Here we look at 16 films with (100) faces. Their density of states near the Fermi level and net spin moment per atom were calculated in VASP 6.6.1 with LDA, and the table below shows the results. Before these calculations, all structures were relaxed with a different method, PBE.

```
crystal         crystal structure                     film  DOS within 0.2 eV of the Fermi level (states/eV per atom)  net moment per atom (μB)
CaMnSi(100)                P4/nmm                    3.9 Å                                                       0.99                       1.0
Al2Co3Ge(100)                   –   8 Å, Ge at the surface                                                       1.11                       0.2
Ni2CuPt(100)                    –   9 Å, Cu at the surface                                                       1.53                       0.4
NiPt(100)                       –   9 Å, Pt at the surface                                                       1.85                       0.5
MnCuSb(100)                     –   8 Å, Mn at the surface                                                       0.88                       1.2
MnGaGe(100)                P4/nmm                    9.9 Å                                                       0.53                       0.8
Mn2SiGe(100)                 P2_1                    4.6 Å                                                       0.75                       1.1
Al2Co3Si(100)                   –   8 Å, Si at the surface                                                       1.10                       0.3
Al2GaCo3(100)                   –   8 Å, Ga at the surface                                                       1.11                       0.3
MnGeSn(100)                P4/nmm                   10.8 Å                                                       0.99                       0.8
Ni2PdPt(100)                    –   9 Å, Pd at the surface                                                       1.78                       0.5
LaCoSi(100)                P4/nmm                   10.1 Å                                                       0.60                       0.0
Ni2PtRu(100)                    –   9 Å, Ru at the surface                                                       1.98                       0.5
TaMn(100)                    Cmmm                   11.1 Å                                                       0.90                       0.7
Co2Rh3Ir(100)                   –  13 Å, Co at the surface                                                       1.45                       0.6
BaCoNiAs2(100)              I-4m2                    8.1 Å                                                       0.74                       0.0
```

The 6 crystals that contain manganese have a mean net spin moment per atom of 0.9 μB, while the others average 0.3 μB. The net spin moment per atom and the density of states near the Fermi level do not appear to be related in any clear way for these crystals.